The following values of work function, density of states near the Fermi level and surface energy for 6 films that contain scandium are calculated, not measured. The calculations used PBEsol as implemented in GPAW.

| crystal | crystal structure | film | work function (eV) | DOS within 0.2 eV of the Fermi level (states/eV per atom) | surface energy (J/m²) |
|---|---|---|---|---|---|
| ScAuSi(11-20) | P-6m2 | 4.2 Å | 4.438 | 0.9 | 1.62 |
| ScAl3(111) | Cu3Au type | 14.1 Å | 4.359 | 0.4 | 1.37 |
| Sc2V(11-20) | P-6m2 | 9.4 Å | 3.782 | 1.1 | 1.58 |
| ScVSi2(010) | Pmc2_1 | 15.1 Å | 3.592 | 0.7 | 1.99 |
| Sc3RuC4(100) | Immm | 6.6 Å | 3.504 | 0.7 | 2.27 |
| ScHfSi(11-20) | P6_3/mmc | 4.7 Å | 3.295 | 1.2 | 1.40 |

The surface energy is highest for Sc3RuC4(100), at 2.27 J/m², and lowest for ScAl3(111), at 1.37 J/m². No clear trend links the surface energy to the work function among these crystals.